### Computed minimum direct gaps for a set of crystals of space group R-3m

Calculations with WC in Elk provide the minimum direct gaps of 11 crystals of space group R-3m, which are set out in the table below. Structural relaxation had been performed earlier with PBE, and the resulting crystal structures were used as they were. The mean atomic mass requires no calculation, since it is fixed by the chemical formula alone.

| crystal | mean atomic mass (u) | minimum direct gap (eV) |
|---|---|---|
| LiHF2 | 11 | 8.238 |
| ScGaN2 | 36 | 2.642 |
| GaAlN2 | 31 | 2.549 |
| ScInN2 | 47 | 2.258 |
| Sr2NCl | 56 | 1.888 |
| AgHF2 | 37 | 1.663 |
| KBiO2 | 70 | 1.648 |
| YGaN2 | 47 | 1.641 |
| MgZnSe2 | 62 | 0.582 |
| InP | 73 | 0.379 |
| Pb2SeS | 131 | 0.356 |

Looking across the table, the minimum direct gap is mostly smaller where the mean atomic mass is higher, even if this does not hold for every pair of crystals. An exception can be seen in ScInN2 compared with AgHF2, since ScInN2 has a higher mean atomic mass (47 u as opposed to 37 u) but a larger minimum direct gap (2.258 eV as opposed to 1.663 eV). Of all the crystals listed, LiHF2 shows the largest minimum direct gap (8.238 eV), while the smallest minimum direct gap belongs to Pb2SeS (0.356 eV).